Computed effective electron mass, effective hole mass and minimum direct gap for crystals that contain oxygen

For 8 crystals that contain oxygen, the effective electron mass, effective hole mass and minimum direct gap were calculated with LAK, using VASP. The results are given in the following table. The atomic positions and cell shapes were taken from an earlier relaxation with PBE.

<table>
<tr><th>crystal</th><th>structure</th><th>electron mass (mₑ)</th><th>hole mass (mₑ)</th><th>minimum direct gap (eV)</th></tr>
<tr><td>SnSiO4</td><td>C222_1</td><td>0.517</td><td>3.9</td><td>3.52</td></tr>
<tr><td>InCu2BiO4</td><td>P2/m</td><td>0.587</td><td>1.2</td><td>1.98</td></tr>
<tr><td>La3Ti2N3O4</td><td>I-4m2</td><td>0.545</td><td>0.6</td><td>1.64</td></tr>
<tr><td>TiRuO3</td><td>R3c</td><td>1.429</td><td>1.1</td><td>0.65</td></tr>
<tr><td>Si2CO6</td><td>C2</td><td>0.496</td><td>2.7</td><td>6.91</td></tr>
<tr><td>KLaTi2O6</td><td>Amm2</td><td>1.032</td><td>1.3</td><td>3.15</td></tr>
<tr><td>VInO4</td><td>Cmmm</td><td>0.982</td><td>2.0</td><td>0.95</td></tr>
<tr><td>SnSiO4</td><td>C2</td><td>0.581</td><td>2.1</td><td>3.07</td></tr>
</table>

Crystals with a larger effective hole mass generally also had a larger minimum direct gap. An exception to this tendency was VInO4: its effective hole mass was larger than that of InCu2BiO4 (2.0 mₑ against 1.2 mₑ), yet its minimum direct gap was smaller (0.95 eV against 1.98 eV). For the rest of the table the mean minimum direct gap was 1.67 eV, whereas for the 3 crystals that contain silicon it was 4.50 eV.